For 10 crystals that contain tellurium we tabulate the bulk modulus, effective electron mass and mean nearest-neighbour distance. These are computed results, obtained with r2SCAN+D3(BJ) using VASP.

| crystal | structure | bulk modulus (GPa) | electron mass (mₑ) | mean nearest-neighbour distance (Å) |
|---|---|---|---|---|
| SiTeS | Ima2 | 12.48 | 0.523 | 2.2649 |
| SiBiTe3 | P-31m | 22.53 | 0.249 | 2.6068 |
| SiGeBi2Te6 | P31m | 22.85 | 0.214 | 2.6343 |
| AsPTe3 | C2/m | 35.82 | 0.133 | 2.6459 |
| GaInTe2 | P-6m2 | 22.46 | 0.271 | 2.6805 |
| AlGaIn2Te4 | P3m1 | 24.35 | 0.297 | 2.6920 |
| AlInTe2 | P-6m2 | 23.37 | 0.366 | 2.7123 |
| In2TeSe | P6_3mc | 23.84 | 0.102 | 2.7416 |
| CdTe | zinc blende | 42.29 | 0.092 | 2.8245 |
| BiSbTe3 | R3m | 30.68 | 0.120 | 3.0598 |

- As a general trend, a crystal with a higher bulk modulus tends to have a larger mean nearest-neighbour distance too.
- One case running against this is AsPTe3, whose bulk modulus (35.82 GPa) exceeds that of AlInTe2 (23.37 GPa) while its mean nearest-neighbour distance (2.6459 Å) is smaller than that of AlInTe2 (2.7123 Å).
- For the bulk modulus, the extremes are CdTe (42.29 GPa) and SiTeS (12.48 GPa), the former being the highest and the latter the lowest.